## Computed maximum atomic spin moment and density of states near the Fermi level across point defects in crystals that contain tellurium

Here are 6 point defects in crystals that contain tellurium with their maximum atomic spin moment and density of states near the Fermi level, all calculated with r2SCAN in the unnamed plane-wave code. For the structures, I rely on relaxations done with rVV10 before the present calculations.

```
crystal     crystal structure                                      defect  max. spin moment of an atom (μB)  DOS within 0.4 eV of the Fermi level (states/eV per atom)
VWTe2Se2                P-6m2                   I-doped, cell of 24 atoms                               1.2                                                        0.2
VMoTe3S                  P3m1                  Br-doped, cell of 24 atoms                               1.5                                                        0.3
TiMoTe4                 P-6m2                                       25% V                               1.6                                                        0.3
ZrMo3Te8                   Pm                  Fe-doped, cell of 24 atoms                               2.7                                                        0.6
NbMoTe4                 P-6m2                  Fe-doped, cell of 24 atoms                               2.8                                                        0.5
Cr2FeAuTe6                 R3  Cr vacancy (7-fold site), cell of 29 atoms                               3.3                                                        0.6
```

Crystals with a larger maximum atomic spin moment mostly have a higher density of states near the Fermi level as well, though not without exception. Against this tendency, Fe-doped NbMoTe4 has a larger maximum atomic spin moment than Fe-doped ZrMo3Te8 (2.8 μB against 2.7 μB) and yet a lower density of states near the Fermi level (0.5 states/eV per atom against 0.6 states/eV per atom). The maximum atomic spin moment ranges from 1.2 μB for I-doped VWTe2Se2 up to 3.3 μB for the Cr vacancy in Cr2FeAuTe6.